# Table of surface energy and mean nearest-neighbour distance for films with (100) faces

I ran PBE calculations in VASP for 12 films with (100) faces, and the table collects the resulting surface energy and mean nearest-neighbour distance.

| crystal | crystal structure | film | surface energy (J/m²) | mean nearest-neighbour distance (Å) |
|---|---|---|---|---|
| NiPdGe2(100) | Pmn2_1 | 5.3 Å | 1.089 | 2.39 |
| NaMnP(100) | P4/nmm | 9.4 Å | 0.938 | 2.50 |
| Ga3SbAsP(100) | Imm2 | 8.2 Å | 0.515 | 2.46 |
| BaCdSbF(100) | P4/nmm | 4.6 Å | 0.427 | 2.69 |
| CuAu2Pt3(100) | C2/m | 12.9 Å | 1.463 | 2.70 |
| NiGe(100) | Pnma | 10.8 Å | 1.695 | 2.38 |
| Te5Se(100) | C2 | 17.5 Å | 0.395 | 2.76 |
| RhIrO4(100) | Cmmm | 6.4 Å | 1.516 | 1.96 |
| MgSiO3(100) | C2/m | 12.6 Å | 0.124 | 1.72 |
| LaCuSb2(100) | P4/nmm | 6.6 Å | 0.814 | 2.85 |
| GaInO3(100) | C2/m | 12.9 Å | 0.398 | 1.93 |
| InB2Sb3(100) | Imm2 | 5.9 Å | 0.550 | 2.38 |

Comparing the surface energy with the mean nearest-neighbour distance across the table, no obvious trend shows up. Compare Te5Se(100) with GaInO3(100): the surface energy is 0.395 J/m² versus 0.398 J/m², nearly equal, but the mean nearest-neighbour distance is 2.76 Å versus 1.93 Å. LaCuSb2(100) has the largest mean nearest-neighbour distance, at 2.85 Å, while MgSiO3(100) has the smallest, at 1.72 Å.